We calculated maximum atomic spin moment and maximum gap near the Fermi level for 17 point defects in crystals that contain oxygen with r2SCAN, using VASP, and put the results in the table below. The structures themselves were relaxed beforehand with PBEsol.

```json
[
  {"crystal": "GeNi2O4", "crystal structure": "spinel", "defect": "Sb-doped, cell of 28 atoms", "max. spin moment of an atom (μB)": 1.634, "max. gap near the Fermi level (eV)": 0.3},
  {"crystal": "ScAlO3", "crystal structure": "R3c", "defect": "25% Pb", "max. spin moment of an atom (μB)": 0.248, "max. gap near the Fermi level (eV)": 2.6},
  {"crystal": "Zr3GeO8", "crystal structure": "I-42m", "defect": "Y-doped, cell of 24 atoms", "max. spin moment of an atom (μB)": 0.105, "max. gap near the Fermi level (eV)": 4.6},
  {"crystal": "Mg2ZrO4", "crystal structure": "Imma", "defect": "Zr vacancy, cell of 27 atoms", "max. spin moment of an atom (μB)": 0.691, "max. gap near the Fermi level (eV)": 3.1},
  {"crystal": "GaPO4", "crystal structure": "I-4", "defect": "P interstitial, cell of 31 atoms", "max. spin moment of an atom (μB)": 0.267, "max. gap near the Fermi level (eV)": 2.0},
  {"crystal": "MgCr2O4", "crystal structure": "I4_1/amd", "defect": "Cr-on-Mg antisite, cell of 28 atoms", "max. spin moment of an atom (μB)": 3.473, "max. gap near the Fermi level (eV)": 0.5},
  {"crystal": "MgGeO3", "crystal structure": "C2/m", "defect": "16.7% In", "max. spin moment of an atom (μB)": 0.505, "max. gap near the Fermi level (eV)": 3.0},
  {"crystal": "AlGa2InO6", "crystal structure": "R3", "defect": "Cd-doped, cell of 40 atoms", "max. spin moment of an atom (μB)": 0.096, "max. gap near the Fermi level (eV)": 2.9},
  {"crystal": "HfTi3O8", "crystal structure": "P-4m2", "defect": "Hf vacancy, cell of 47 atoms", "max. spin moment of an atom (μB)": 0.711, "max. gap near the Fermi level (eV)": 1.7},
  {"crystal": "Li2NbSbO6", "crystal structure": "R-3", "defect": "Li vacancy, cell of 39 atoms", "max. spin moment of an atom (μB)": 0.113, "max. gap near the Fermi level (eV)": 3.2},
  {"crystal": "Li2NbAsO6", "crystal structure": "R3", "defect": "W-doped, cell of 40 atoms", "max. spin moment of an atom (μB)": 0.562, "max. gap near the Fermi level (eV)": 2.7},
  {"crystal": "MgO", "crystal structure": "rock salt", "defect": "Mg vacancy, cell of 31 atoms", "max. spin moment of an atom (μB)": 0.172, "max. gap near the Fermi level (eV)": 5.6},
  {"crystal": "AlGaIn2O6", "crystal structure": "P-6m2", "defect": "Zn-doped, cell of 40 atoms", "max. spin moment of an atom (μB)": 0.171, "max. gap near the Fermi level (eV)": 2.4},
  {"crystal": "TiSiO4", "crystal structure": "F-43m", "defect": "Sb-doped, cell of 24 atoms", "max. spin moment of an atom (μB)": 0.218, "max. gap near the Fermi level (eV)": 1.8},
  {"crystal": "SiGe2SnO8", "crystal structure": "Cmmm", "defect": "Ge vacancy, cell of 23 atoms", "max. spin moment of an atom (μB)": 0.522, "max. gap near the Fermi level (eV)": 2.4},
  {"crystal": "Li3VO4", "crystal structure": "Pmn2_1", "defect": "Cu interstitial, cell of 33 atoms", "max. spin moment of an atom (μB)": 0.433, "max. gap near the Fermi level (eV)": 1.8},
  {"crystal": "Cr2CoO4", "crystal structure": "spinel", "defect": "Cr-on-Co antisite, cell of 28 atoms", "max. spin moment of an atom (μB)": 3.506, "max. gap near the Fermi level (eV)": 0.5}
]
```

The Cr-on-Co antisite in Cr2CoO4 has the largest maximum atomic spin moment here, 3.506 μB. At the other end is Cd-doped AlGa2InO6, with 0.096 μB. Maximum gap near the Fermi level and maximum atomic spin moment mostly pull in opposite directions in this table. It doesn't hold for the Zr vacancy in Mg2ZrO4 compared with Sb-doped TiSiO4. Its maximum gap near the Fermi level is larger (3.1 eV against 1.8 eV), yet its maximum atomic spin moment, at 0.691 μB, is larger than that of Sb-doped TiSiO4, at 0.218 μB.